### Computed shear modulus and elastic constant C33 of crystals that contain carbon

For 9 crystals that contain carbon, the table gives shear modulus and elastic constant C33. The values come from PET-MAD-S 1.6 calculations run in UPET.

| crystal | structure | shear modulus (GPa) | C33 (GPa) |
|---|---|---|---|
| HfSi4C5 | I-4 | 117.5 | 320.22 |
| Si6GeC3 | R3m | 82.0 | 334.48 |
| TiWPC | R3m | 111.2 | 344.50 |
| TiNb4C2N3 | R3m | 108.2 | 353.64 |
| Nb4Si2CN | P-3m1 | 105.5 | 358.02 |
| HfTi2CN2 | I4/mmm | 161.3 | 585.19 |
| TaNbCN | P321 | 156.7 | 605.51 |
| TaNbC2 | P321 | 144.4 | 618.48 |
| TaW2CN2 | P-6m2 | 169.9 | 619.05 |

The highest shear modulus in the table belongs to TaW2CN2, at 169.9 GPa, and the lowest to Si6GeC3, at 82.0 GPa. On the whole, shear modulus follows elastic constant C33: where the elastic constant C33 is higher, the shear modulus tends to be higher. The trend does not hold for Nb4Si2CN and HfSi4C5. Although the elastic constant C33 of Nb4Si2CN is higher (358.02 GPa versus 320.22 GPa), its shear modulus is lower (105.5 GPa versus 117.5 GPa). For the 3 entries that contain tantalum, the mean shear modulus comes to 157.0 GPa, while the rest come to 114.3 GPa.